I calculated the mean nearest-neighbour distances of 11 crystals that contain tin with RPBE, using VASP, and the values are collected in the table below. Unlike the other columns, the mean atomic mass needs no calculation. The formula determines it.

```json
[
  {"crystal": "ZrHfGeSnO8 (I-4)", "mean atomic mass (u)": 49, "mean nearest-neighbour distance (Å)": 1.96},
  {"crystal": "SiGeSn2 (P3m1)", "mean atomic mass (u)": 85, "mean nearest-neighbour distance (Å)": 2.68},
  {"crystal": "Ni3SnPbS2 (R-3m)", "mean atomic mass (u)": 81, "mean nearest-neighbour distance (Å)": 2.39},
  {"crystal": "CdSnP2 (I-42d)", "mean atomic mass (u)": 73, "mean nearest-neighbour distance (Å)": 2.59},
  {"crystal": "BeCdSn2P4 (I-4)", "mean atomic mass (u)": 60, "mean nearest-neighbour distance (Å)": 2.37},
  {"crystal": "SnSiO4 (P-3m1)", "mean atomic mass (u)": 35, "mean nearest-neighbour distance (Å)": 1.75},
  {"crystal": "Ti2SnO6 (C222)", "mean atomic mass (u)": 34, "mean nearest-neighbour distance (Å)": 1.84},
  {"crystal": "Si5SnC2 (Cm)", "mean atomic mass (u)": 35, "mean nearest-neighbour distance (Å)": 2.06},
  {"crystal": "Si3Ge3Sn2 (P3m1)", "mean atomic mass (u)": 67, "mean nearest-neighbour distance (Å)": 2.53},
  {"crystal": "ZrHfSn2O6 (P4/mmm)", "mean atomic mass (u)": 60, "mean nearest-neighbour distance (Å)": 2.26},
  {"crystal": "SnBi (rock salt)", "mean atomic mass (u)": 164, "mean nearest-neighbour distance (Å)": 3.21}
]
```

SnBi comes out on top in mean nearest-neighbour distance at 3.21 Å, while SnSiO4 sits at the bottom with 1.75 Å. Where the mean nearest-neighbour distance is larger, the mean atomic mass is mostly higher as well. An exception I noticed is CdSnP2: its mean nearest-neighbour distance of 2.59 Å is above the 2.39 Å of Ni3SnPbS2, but its mean atomic mass, 73 u, is lower than the 81 u I get for Ni3SnPbS2.

One caveat: calculations of this sort cannot confirm that every crystal here can be made, and some are only known on paper.